## Computed densities of states near the Fermi level of selected crystals of space group Pm that contain germanium

The table lists the densities of states near the Fermi level of 14 crystals of space group Pm that contain germanium, calculated with r2SCAN in VASP. Before these calculations, the structures were relaxed with a different method, PBE. The column for mean atomic mass follows from the formula of each crystal and does not depend on the calculations.

| crystal | DOS within 0.2 eV of the Fermi level (states/eV per atom) | mean atomic mass (u) |
|---|---|---|
| Pd4Si3Ge | 0.28 | 72.8 |
| Ni3RuSi3Ge | 0.22 | 54.3 |
| Pt3RuSi3Ge | 0.19 | 105.4 |
| HfW3Si3Ge | 0.40 | 110.9 |
| Co2AuPdGe4 | 0.41 | 89.0 |
| Co2Ni2Si3Ge | 0.34 | 49.0 |
| Si3GeSn4 | 0.06 | 79.0 |
| NiPtSiGe | 0.25 | 88.6 |
| GeC | 0.21 | 42.3 |
| HfCo2Si4Ge | 0.41 | 60.2 |
| PdPt3Si3Ge | 0.24 | 106.1 |
| Ni2PdPtGe4 | 0.28 | 88.7 |
| Ti2V2Si3Ge | 0.65 | 44.3 |
| Co2Pd4SiGe2 | 0.39 | 79.7 |

For these crystals, knowing the density of states near the Fermi level says little about the mean atomic mass. The density of states near the Fermi level ranges from 0.06 states/eV per atom for Si3GeSn4 to 0.65 states/eV per atom for Ti2V2Si3Ge.